# Densities of states near the Fermi level calculated for crystals of space group P3m1

The table summarizes the densities of states near the Fermi level computed for 12 crystals of space group P3m1, using the PBE method as implemented in GPAW. The crystal structures were not relaxed in these calculations but taken from a prior relaxation with PBEsol. The mean atomic mass is not a calculated result but follows directly from the chemical formula.

| crystal | DOS within 0.2 eV of the Fermi level (states/eV per atom) | mean atomic mass (u) |
|---|---|---|
| NbWMo | 0.492 | 124.23 |
| Al2CuPt2 | 0.455 | 101.53 |
| CrPb2TeSe2 | 0.309 | 125.32 |
| HfCrN2 | 0.534 | 64.62 |
| ZrSi3SnC3 | 0.278 | 41.28 |
| Cd3SnO4 | 0.153 | 64.99 |
| TaVCN | 0.660 | 64.48 |
| TaGaGeC | 0.368 | 83.83 |
| TiMoN2 | 0.423 | 42.96 |
| TaNbMoP3 | 0.382 | 77.12 |
| Ga2InAsN2 | 0.089 | 59.53 |
| RuWN2 | 0.572 | 78.23 |

The highest density of states near the Fermi level is found for TaVCN (0.660 states/eV per atom), the lowest for Ga2InAsN2 (0.089 states/eV per atom). No clear relation between mean atomic mass and density of states near the Fermi level is apparent in this set. A close match in mean atomic mass between Cd3SnO4 (64.99 u) and TaVCN (64.48 u) is not reflected in the density of states near the Fermi level, which amounts to 0.153 states/eV per atom and 0.660 states/eV per atom, respectively.